Calculations with PET-MAD-S 1.6 in UPET gave the mean nearest-neighbour distance, elastic constant C33 and shear modulus of 10 crystals of space group R3m, which are listed in the table.

```
crystal	mean nearest-neighbour distance (Å)	C33 (GPa)	shear modulus (GPa)
LiCuIBr	2.54	47	9
NaAlSeS	2.33	53	11
CaAg4SbP	2.76	80	14
Mg5Te3Se2	2.67	70	15
ZnPbS2	2.50	77	19
Cd2SnPb2Se5	2.93	82	22
Al3GaInSb5	2.68	95	25
Al4In4Sb3AsP4	2.47	112	29
Ga2SbAs	2.51	118	34
Hf2Nb2VC5	2.22	451	171
```

Where the shear modulus was higher, the elastic constant C33 was usually higher too. Mg5Te3Se2 and CaAg4SbP went against this tendency. Mg5Te3Se2 had the higher shear modulus (15 GPa against 14 GPa), yet its elastic constant C33 (70 GPa) was lower than that of CaAg4SbP (80 GPa).

Not all of these crystals are necessarily obtainable in practice, and some are purely hypothetical. Calculations of this kind did not settle that question.